**Calculated volume per atom, formation energy and density of states near the Fermi level for crystals that contain niobium**

Using VASP at the r2SCAN level, we computed the volume per atom, formation energy and density of states near the Fermi level of 11 crystals that contain niobium. The table collects these results. The column with the mean atomic mass comes straight from the formula, not from the calculations.

```
crystal       structure  volume per atom (Å³)  mean atomic mass (u)  formation energy (eV/atom)  DOS within 0.2 eV of the Fermi level (states/eV per atom)
TiNb2CoCu6         P4mm                13.184                 67.39                        0.05                                                        0.8
ZrNbCu2            Amm2                16.101                 77.81                        0.03                                                        0.8
Ta2NbN3           P-6m2                10.833                 82.80                       -1.36                                                        0.0
TaNb3AsP3            Cm                16.287                 78.44                       -1.00                                                        0.1
NbAg3        Cu3Au type                17.855                104.13                        0.63                                                        2.0
Nb2Se3           P2_1/m                20.602                 84.55                       -1.00                                                        0.5
Nb6PtRh          P4/mmm                17.153                106.93                       -0.19                                                        0.9
Ta5NbSb2          P-4m2                18.355                155.15                       -0.19                                                        0.3
NbPdGe           P4/nmm                16.705                 90.65                       -0.28                                                        0.7
Nb2W3C2N3         P-6m2                10.653                 80.34                       -0.56                                                        0.2
HfTa2Nb2Si5         R3m                17.346                 86.66                       -0.23                                                        0.4
```

Of the crystals in the table, Nb2Se3 has the largest volume per atom, 20.602 Å³, and Nb2W3C2N3 has the smallest, 10.653 Å³. Crystals with a higher mean atomic mass mostly have a larger volume per atom as well, although this is a tendency rather than a strict rule. The tendency does not hold for Nb6PtRh and Nb2Se3. The mean atomic mass of Nb6PtRh is higher, 106.93 u against 84.55 u, but its volume per atom, 17.153 Å³, is smaller than that of Nb2Se3, 20.602 Å³.